This brief collects calculated values of electron affinity and band gap for 14 films that contain scandium. All calculations were done with PBE in VASP.

```json
[
  {"crystal": "YSc2InN4(110)", "crystal structure": "–", "film": "10 Å, In at the surface", "electron affinity (eV)": 3.8, "band gap (eV)": 0.384},
  {"crystal": "Sc5InN6(100)", "crystal structure": "C2/m", "film": "9.6 Å", "electron affinity (eV)": 2.9, "band gap (eV)": 0.623},
  {"crystal": "Y3Sc2InN6(010)", "crystal structure": "–", "film": "7 Å, Y at the surface", "electron affinity (eV)": 2.5, "band gap (eV)": 0.782},
  {"crystal": "Sc2GeTe4(100)", "crystal structure": "I-4m2", "film": "5.9 Å", "electron affinity (eV)": 4.2, "band gap (eV)": 0.802},
  {"crystal": "ScAlN2(110)", "crystal structure": "P4/mmm", "film": "4.3 Å", "electron affinity (eV)": 2.5, "band gap (eV)": 1.000},
  {"crystal": "Y2ScInN4(11-20)", "crystal structure": "R-3m", "film": "6.8 Å", "electron affinity (eV)": 2.6, "band gap (eV)": 1.017},
  {"crystal": "YSc2In2N5(010)", "crystal structure": "Imm2", "film": "7.0 Å", "electron affinity (eV)": 2.7, "band gap (eV)": 1.206},
  {"crystal": "Sc3AlInN5(010)", "crystal structure": "Imm2", "film": "6.8 Å", "electron affinity (eV)": 2.8, "band gap (eV)": 1.222},
  {"crystal": "RbScO2(11-20)", "crystal structure": "P6_3/mmc", "film": "4.9 Å", "electron affinity (eV)": 1.2, "band gap (eV)": 1.788},
  {"crystal": "ScAl3N4(010)", "crystal structure": "Cm", "film": "4.8 Å", "electron affinity (eV)": 2.9, "band gap (eV)": 1.906},
  {"crystal": "KScBr4(010)", "crystal structure": "Cmmm", "film": "15.9 Å", "electron affinity (eV)": 4.4, "band gap (eV)": 2.253},
  {"crystal": "ScGaO3(11-20)", "crystal structure": "R-3", "film": "7.8 Å", "electron affinity (eV)": 3.5, "band gap (eV)": 3.027},
  {"crystal": "MgScGaO4(11-20)", "crystal structure": "R3m", "film": "6.7 Å", "electron affinity (eV)": 2.8, "band gap (eV)": 3.089},
  {"crystal": "La2ScAlO6(11-20)", "crystal structure": "R-3", "film": "8.4 Å", "electron affinity (eV)": 2.2, "band gap (eV)": 3.655}
]
```

The largest electron affinity in the table belongs to KScBr4(010), at 4.4 eV, and the smallest to RbScO2(11-20), at 1.2 eV. In this table, the band gap and the electron affinity show no clear relation to each other.